This table gives the band gap and formation energy of 9 crystals of space group P2/m. All values were calculated with rVV10 using Quantum ESPRESSO 7.5.

```
crystal     band gap (eV)  formation energy (eV/atom)
TiSnSe4             0.000                     −0.6584
IrOsSe4             0.000                     −0.0616
IrOsS4              0.000                     −0.2907
ZrHfTe2Se2          0.000                     −1.0352
PtGeSe2S2           0.264                     −0.3714
GePbI2Br2           1.761                     −0.9304
ZnCdCl4             3.270                     −1.2657
CaZnCl4             3.362                     −1.9221
MgZnCl4             3.849                     −1.6853
```

Separating the 3 crystals that contain chlorine from the rest gives mean band gaps of 3.494 eV and 0.337 eV, respectively. As a rule, though with some exceptions, I find a smaller band gap for crystals whose formation energy is higher. The tendency does not hold for PtGeSe2S2 and ZrHfTe2Se2. The formation energy of PtGeSe2S2 is higher (−0.3714 eV/atom, against −1.0352 eV/atom for ZrHfTe2Se2). Its band gap is larger (0.264 eV, against 0.000 eV).